Crystals of space group P-43m, with band gap and effective hole mass

We calculated the band gap and effective hole mass of 12 crystals of space group P-43m with WC, using FLEUR MaX-R8.1. The table collects the results. The geometries come from an earlier relaxation with PBEsol, not from the method used for the values. The column with the mean atomic mass needs no calculation. The formula fixes it.

| crystal | band gap (eV) | mean atomic mass (u) | hole mass (mₑ) |
|---|---|---|---|
| Ti4PdPt3Sn4 | 0.8 | 113.2 | 0.78 |
| TaCu3S4 | 1.9 | 62.5 | 0.77 |
| NbAu3Se4 | 0.4 | 125.0 | 0.40 |
| B4PN3 | 1.6 | 14.5 | 0.42 |
| SiSn3C4 | 1.6 | 54.0 | 0.50 |
| ZrSn3C4 | 1.7 | 61.9 | 0.71 |
| Zr3SnC4 | 0.3 | 55.1 | 0.94 |
| NaLi7Se4 | 2.9 | 32.3 | 0.62 |
| VCu3S4 | 1.0 | 46.2 | 0.69 |
| Cu4ICl3 | 0.6 | 60.9 | 0.58 |
| NbAg3Se4 | 1.4 | 91.6 | 0.60 |
| GaAl3N4 | 3.3 | 25.8 | 0.63 |

In this table the mean atomic mass and the effective hole mass show no clear relation. The effective hole mass ranges from 0.40 mₑ for NbAu3Se4 up to 0.94 mₑ for Zr3SnC4.